### Calculated band gap, effective hole mass and mean nearest-neighbour distance for crystals that contain oxygen

The table lists 14 crystals that contain oxygen together with their band gap, effective hole mass and mean nearest-neighbour distance, as calculated with LDA in SIESTA 5.4.2.

```
crystal                    band gap (eV)  hole mass (mₑ)  mean nearest-neighbour distance (Å)
InSb2BrO4 (P4/mmm)                 0.673             0.7                               2.3244
HfPbO3 (cubic perovskite)          2.389             0.4                               2.2081
ZrSnPb2O6 (P4/mmm)                 2.283             1.6                               2.2042
Sc2Cd3O6 (R3m)                     0.987             0.8                               2.1037
ZnSnO3 (R32)                       1.107             1.6                               2.0239
YNbO4 (P2_1/c)                     2.091             4.2                               1.9965
TaAsO4 (Cmmm)                      0.923             1.7                               1.9884
NaCuO (I4/mmm)                     1.297             3.0                               1.9748
CaHfAl2O6 (P4/mmm)                 2.152             0.8                               1.9423
Ga3In3WO12 (R3)                    2.157             4.5                               1.9411
NbInO4 (C2/m)                      3.436             2.8                               1.9378
AlGa3O6 (R3)                       3.458             1.5                               1.8938
KMgBO3 (P6_3/mmc)                  4.226             1.2                               1.7091
BeAlGaO4 (P2_1/m)                  3.626             2.6                               1.7032
```

None of the other crystals reaches the band gap of KMgBO3, which is 4.226 eV, and none goes below that of InSb2BrO4, which is 0.673 eV. On the whole, the mean nearest-neighbour distance goes down as the band gap goes up, although some crystals may not fit the trend. Compare HfPbO3 with TaAsO4. The band gap is larger for HfPbO3 (2.389 eV against 0.923 eV), but the mean nearest-neighbour distance of HfPbO3 is larger (2.2081 Å against 1.9884 Å). The same happens with ZrSnPb2O6 and NaCuO. At 2.283 eV, ZrSnPb2O6 has the larger band gap (1.297 eV for NaCuO), and still its mean nearest-neighbour distance of 2.2042 Å is larger than the 1.9748 Å found for NaCuO. Averaged over the 3 crystals that contain gallium, the band gap is 3.080 eV. The other crystals average 1.960 eV. Band gaps from LDA usually fall short of the measured values.